Results for the change in volume per atom and distance to the site's neighbours of point defects in crystals that contain gallium

Using MACE 0.3.16 and MACE-MPA-0, we determined the change in volume per atom and distance to the site's neighbours of 18 point defects in crystals that contain gallium. The table summarizes these results.

```
crystal	crystal structure	defect	change in volume (%)	mean distance to neighbours (Å)
AlGaTeS2	Imm2	Bi-doped, cell of 30 atoms	-0.67	2.74
AlGaInP3	Imm2	Sb-doped, cell of 30 atoms	2.03	2.69
MgGa2O4	Imma	In-doped, cell of 28 atoms	2.81	2.16
LiGaSeS	Pmn2_1	12.5% As	-0.90	2.52
Ga3Sb2As	Pm	Ge-doped, cell of 24 atoms	0.16	2.68
Al3GaAsP3	Cm	Mg-doped, −1% biaxial strain in the (001) plane, cell of 32 atoms	0.87	2.51
AlGa3In2P6	Cm	8.33% Si	0.89	2.43
Ga2AsP	R3m	7.14% Si	-0.81	2.35
ScAlGaInO6	R3	Zr-doped, cell of 40 atoms	0.81	2.14
Ga4As3P	R3m	6.25% Zn	0.19	2.44
GaInAsP	P3m1	Cd-doped, cell of 32 atoms	-0.12	2.60
GaInSb2	P3m1	12.5% Te	1.19	2.87
Ga2O3	R-3c	25% Ge	3.97	2.02
AlGaIn2Sb3As	Cm	Si-doped, cell of 32 atoms	-1.68	2.58
AlGa2PN2	Cm	16.7% Zn	0.35	2.16
Al4Ga4AsP7	P3m1	4.76% Ge	0.62	2.43
Ga2SbAs	R3m	P-doped, cell of 28 atoms	-0.96	2.44
Ga3AsP2	P3m1	Sn-doped, cell of 24 atoms	1.95	2.55
```

The change in volume per atom ranged from -1.68 % for Si-doped AlGaIn2Sb3As to 3.97 % for Ga2O3 with 25% Ge. The distance to the site's neighbours and the change in volume per atom did not follow each other in any evident way. The mean change in volume per atom was 2.53 % among the 3 crystals that contain oxygen and 0.21 % among the others.